Results for crystals that contain cadmium: elastic constant C13, elastic constant C44, elastic constant C12 and elastic constant C33

This table collects calculated elastic constant C13, elastic constant C44, elastic constant C12 and elastic constant C33 for 9 crystals that contain cadmium, obtained with PET-OMat-S+D3(BJ) in UPET 0.3.1.

| crystal | C13 (GPa) | C44 (GPa) | C12 (GPa) | C33 (GPa) |
|---|---|---|---|---|
| ZnCdBrN (R3m) | 29.76 | 0.67 | 62 | 104.23 |
| Cd2PI (R3m) | 11.25 | 2.05 | 36 | 36.89 |
| Rb4CdAsP (R3m) | 7.78 | 3.91 | 9 | 31.60 |
| Cd6Te5Se (P31m) | 27.39 | 10.22 | 36 | 69.74 |
| Cd5TeSe2S2 (R3m) | 36.98 | 10.63 | 42 | 80.16 |
| ZnCdHgSe3 (P3m1) | 36.26 | 14.58 | 42 | 92.09 |
| ZnCd3SeS3 (R3m) | 42.23 | 16.49 | 46 | 98.21 |
| Cd2TeS (P-4m2) | 41.28 | 16.72 | 30 | 57.63 |
| Zn3Cd2SeS4 (R3m) | 43.25 | 19.07 | 50 | 118.93 |

The highest elastic constant C13 in the table belongs to Zn3Cd2SeS4 (43.25 GPa), the lowest to Rb4CdAsP (7.78 GPa). Most crystals with a higher elastic constant C44 also show a higher elastic constant C13, although the pattern is not strict. Rb4CdAsP has a higher elastic constant C44 than ZnCdBrN (3.91 GPa against 0.67 GPa), yet its elastic constant C13 is lower: 7.78 GPa against 29.76 GPa. The mean elastic constant C13 is 40.94 GPa among the 4 crystals that contain sulfur and 22.49 GPa among the others.